**Point defects in crystals that contain oxygen: calculated outward shift of the neighbours, maximum shift of a host atom, defect formation energy and gap between filled and empty levels**

Listed below are the calculated outward shift of the neighbours, maximum shift of a host atom, defect formation energy and gap between filled and empty levels of 7 point defects in crystals that contain oxygen. All values come from PBEsol calculations carried out in VASP.

```
crystal	crystal structure	defect	mean outward shift of neighbours (Å)	max. shift of a host atom (Å)	defect formation energy (eV)	gap between filled and empty levels (eV)
Y2Si2O7	C2/m	O vacancy (site 1 of 3), cell of 32 atoms	-0.044	0.631	6.1	3.07
LaYNb2O8	C2	O vacancy (site 1 of 4), cell of 23 atoms	0.025	0.132	5.8	0.75
Mg2Zn2CdO5	R3m	O vacancy (site 2 of 5), cell of 29 atoms	-0.049	0.274	5.4	0.23
ZnAlGaO4	R3m	O vacancy (next to 1 Ga and 3 Zn), cell of 27 atoms	-0.112	0.387	3.6	1.48
AlInCu2O4	P2/m	Cu vacancy (site 2 of 2), cell of 31 atoms	0.081	0.106	1.4	0.00
MgTiO3	R-3	Ti-on-Mg antisite, cell of 40 atoms	-0.065	0.084	0.7	0.00
Sc2AlGaO6	R3	Al-on-Ga antisite, cell of 40 atoms	-0.057	0.066	-2.8	4.36
```

- Crystals with a larger maximum shift of a host atom tend to have a higher defect formation energy as well.
- An exception is found in the O vacancy in ZnAlGaO4 and the O vacancy in LaYNb2O8: although the maximum shift of a host atom of the O vacancy in ZnAlGaO4 is larger (0.387 Å against 0.132 Å), its defect formation energy is lower than that of the O vacancy in LaYNb2O8 (3.6 eV against 5.8 eV).
- The mean defect formation energy is 0.7 eV for the 3 crystals that contain aluminium and 4.5 eV for the others.
- Among these crystals, the defect formation energy of the O vacancy in Y2Si2O7 is the highest, at 6.1 eV. That of the Al-on-Ga antisite in Sc2AlGaO6 is the lowest, at -2.8 eV.

The defect energies are for neutral defects, with atoms exchanged with the pure elements.